## Bulk modulus and elastic constant C11 of crystals of four elements

Here we look at 11 crystals of four elements. Their bulk modulus and elastic constant C11 were calculated with PBEsol, using VASP, and are given in the table.

<table>
<tr><th>crystal</th><th>structure</th><th>bulk modulus (GPa)</th><th>C11 (GPa)</th></tr>
<tr><td>TiMoCN</td><td>P4/mmm</td><td>323.66</td><td>478</td></tr>
<tr><td>TaNbRuW</td><td>F-43m</td><td>264.85</td><td>465</td></tr>
<tr><td>GeSn2Te2Se</td><td>P3m1</td><td>43.85</td><td>90</td></tr>
<tr><td>Li5HfAs2N</td><td>P4/mmm</td><td>69.35</td><td>135</td></tr>
<tr><td>Zn3Cd3SeS5</td><td>P3m1</td><td>66.42</td><td>96</td></tr>
<tr><td>Al3Ga2AsP4</td><td>R3m</td><td>83.21</td><td>155</td></tr>
<tr><td>TiSnPb2O6</td><td>Fm-3m</td><td>176.00</td><td>297</td></tr>
<tr><td>Hg4TeSe2S</td><td>P4/mmm</td><td>65.05</td><td>95</td></tr>
<tr><td>ZnAlAsS</td><td>R3m</td><td>72.34</td><td>129</td></tr>
<tr><td>CdHgTeS</td><td>P4/mmm</td><td>67.45</td><td>102</td></tr>
<tr><td>Ba2TiMoO6</td><td>Fm-3m</td><td>185.88</td><td>335</td></tr>
</table>

When we compare the bulk modulus with the elastic constant C11, we see that a higher bulk modulus usually comes with a higher elastic constant C11. This does not hold for ZnAlAsS and Li5HfAs2N, though: the bulk modulus of ZnAlAsS is higher (72.34 GPa compared with 69.35 GPa), yet its elastic constant C11 is lower than that of Li5HfAs2N (129 GPa compared with 135 GPa). Looking at the elastic constant C11, the two ends are TiMoCN (478 GPa) and GeSn2Te2Se (90 GPa). We split the table into the 3 crystals that contain titanium and the others. The mean elastic constant C11 is 370 GPa for the first group and 158 GPa for the second.